**Point defects in crystals that contain tin compared by substitution energy and change in volume per atom**

PBEsol calculations in VASP 6.6.1 gave the substitution energy and change in volume per atom listed here for 14 point defects in crystals that contain tin.

| crystal | crystal structure | defect | substitution energy (eV) | change in volume (%) |
|---|---|---|---|---|
| MgCdSn2P4 | I-4 | Sb-doped, cell of 32 atoms | 2.29 | 2.1 |
| Si6Ge7Sn | R3 | Bi-doped, cell of 42 atoms | 1.50 | 1.5 |
| BaSnO3 | cubic perovskite | Zr-doped, cell of 35 atoms | -5.81 | 0.6 |
| Sn4Se3S5 | R3m | Al-doped, cell of 24 atoms | -0.58 | -2.8 |
| Ni3Sn | P6_3/mmc | As-doped, cell of 24 atoms | 0.35 | -1.7 |
| TiSn3Se4S4 | Cm | F-doped, cell of 24 atoms | -2.90 | -0.4 |
| K2SnAs2S6 | P-3 | Mg-doped, cell of 33 atoms | -0.82 | -2.3 |
| GeSnO4 | Cmmm | In-doped, cell of 24 atoms | 2.22 | 1.5 |
| SiGe2Sn | P3m1 | Bi-doped, cell of 36 atoms | 0.90 | 1.3 |
| Ti2CdSnO6 | R3 | V-doped, cell of 40 atoms | -1.00 | -3.0 |
| SnPbSeS | R3m | Sb-doped, cell of 28 atoms | 1.13 | -0.6 |
| Si2Ge3SnN8 | R3m | Sb-doped, cell of 28 atoms | 4.81 | 4.8 |
| CdSnB4 | Pmmm | Li-doped, cell of 24 atoms | -1.73 | -3.3 |
| Ge2SnC | R3m | Ga-doped, cell of 28 atoms | 0.04 | -0.3 |

In most pairs of crystals, the one with the higher substitution energy also has the larger change in volume per atom. Compare Al-doped Sn4Se3S5 and Zr-doped BaSnO3: the substitution energy is -0.58 eV against -5.81 eV, so higher for Al-doped Sn4Se3S5, but the change in volume per atom of Al-doped Sn4Se3S5, -2.8 %, is smaller than the 0.6 % of Zr-doped BaSnO3. Mg-doped K2SnAs2S6 is another exception: its substitution energy is higher than that of F-doped TiSn3Se4S4 (-0.82 eV against -2.90 eV), yet its change in volume per atom of -2.3 % is smaller than the -0.4 % of F-doped TiSn3Se4S4. The largest change in volume per atom belongs to Sb-doped Si2Ge3SnN8 (4.8 %), the smallest to Li-doped CdSnB4 (-3.3 %). Averaged over the 3 crystals that contain silicon, the change in volume per atom is 2.5 %, against -0.9 % for the remainder.

The defects are neutral, and their energies are for atoms exchanged with the pure elements.